The maximum atomic spin moment and band gap of 19 crystals of three elements, calculated at the LDA+U level with VASP, are listed in the table. The geometries used here were obtained from an earlier relaxation with PBE.

| crystal | max. spin moment of an atom (μB) | band gap (eV) |
|---|---|---|
| SrCo3O4 (Pm-3m) | 2.533 | 0.0 |
| NiAs2O6 (P-31m) | 1.815 | 2.0 |
| VPO4 (Cmcm) | 1.900 | 1.4 |
| Nd2Hf2O7 (Fd-3m) | 2.851 | 3.6 |
| GdGeSn (I-4m2) | 6.958 | 0.0 |
| BiFeO3 (R3c) | 4.219 | 2.2 |
| MnSO4 (Cmcm) | 4.651 | 3.3 |
| SrEu3O4 (Pm-3m) | 6.734 | 0.0 |
| TiTaO4 (P2_1/c) | 0.775 | 0.0 |
| NaCrO2 (C2/m) | 2.953 | 2.7 |
| MnCd4Te5 (Imm2) | 4.518 | 0.5 |
| NaGdO2 (I4_1/amd) | 6.860 | 3.4 |
| ZnCoO2 (P3m1) | 2.726 | 0.8 |
| Fe3PO7 (R3m) | 4.297 | 1.6 |
| VAsO4 (Cmcm) | 1.878 | 1.3 |
| NaNiO2 (C2/m) | 0.939 | 0.7 |
| NaFeO2 (C2/m) | 4.190 | 1.4 |
| FeSO4 (Cmcm) | 3.799 | 3.8 |
| LiErTa (P6_3/mmc) | 2.575 | 0.0 |

A clear connection between band gap and maximum atomic spin moment cannot be established from these data. Among the crystals listed, GdGeSn exhibits the largest maximum atomic spin moment, at 6.958 μB, while TiTaO4 exhibits the smallest, at 0.775 μB.